For 8 crystals of space group Pm, the table gives volume per atom and density. The values come from PBEsol calculations that I run in VASP. The column with the mean atomic mass needs no calculation beyond the formula.

| crystal | mean atomic mass (u) | volume per atom (Å³) | density (g/cm³) |
|---|---|---|---|
| Al4C2SO | 23 | 14.2 | 2.63 |
| Al2Ga5InSb2P6 | 59 | 22.8 | 4.32 |
| Fe2Se3S | 63 | 15.2 | 6.93 |
| TiCoNi2Ge4 | 64 | 14.0 | 7.61 |
| Zr2TiTaSi4 | 65 | 16.0 | 6.80 |
| Ga2SbN | 69 | 18.0 | 6.35 |
| HfRuN | 98 | 13.0 | 12.51 |
| NiPd3Pt2Si2Ge | 100 | 13.8 | 11.96 |

Of all the crystals here, Al2Ga5InSb2P6 comes out with the largest volume per atom (22.8 Å³), while HfRuN has the smallest (13.0 Å³). On the whole, the volume per atom falls as the density rises: where the density is higher, the volume per atom tends to be smaller. Against this tendency, Zr2TiTaSi4 has a higher density than Al4C2SO (6.80 g/cm³ against 2.63 g/cm³) and yet a larger volume per atom (16.0 Å³ against 14.2 Å³). Density is mean atomic mass over volume per atom, so Zr2TiTaSi4 ends up denser than Al4C2SO despite its larger volume per atom. Its atoms average 65 u, against 23 u for Al4C2SO.